We used UPET with PET-OMAD-S to calculate the longitudinal speed of sound, Young's modulus and mean nearest-neighbour distance of 10 crystals of space group Pm-3m, and the table summarizes what came out. The mean atomic mass needs no calculation, as it follows from the formula alone.

| crystal | longitudinal speed of sound (km/s) | Young's modulus (GPa) | mean nearest-neighbour distance (Å) | mean atomic mass (u) |
|---|---|---|---|---|
| Y4SeS3 | 5.18 | 94.64 | 2.76 | 66 |
| Ca4SO3 | 7.41 | 151.37 | 2.53 | 30 |
| LaSc3P4 | 5.63 | 103.24 | 2.74 | 50 |
| HfTa3C4 | 5.95 | 407.87 | 2.24 | 96 |
| Cs3RbI4 | 1.96 | 10.51 | 3.78 | 124 |
| Zr4As3N | 5.62 | 160.41 | 2.62 | 75 |
| NaLi3I4 | 3.00 | 31.68 | 3.03 | 69 |
| SrCa3Te4 | 3.75 | 57.14 | 3.19 | 90 |
| Lu3ZrN4 | 6.19 | 389.41 | 2.31 | 84 |
| ZrW3N4 | 6.13 | 311.73 | 2.18 | 87 |

The longitudinal speed of sound is highest for Ca4SO3 (7.41 km/s) and lowest for Cs3RbI4 (1.96 km/s). There is a general tendency for the mean nearest-neighbour distance to be smaller where the longitudinal speed of sound is higher. A counterexample is Ca4SO3, whose longitudinal speed of sound (7.41 km/s) is higher than that of HfTa3C4 (5.95 km/s) but whose mean nearest-neighbour distance (2.53 Å) is larger than the value for HfTa3C4 (2.24 Å).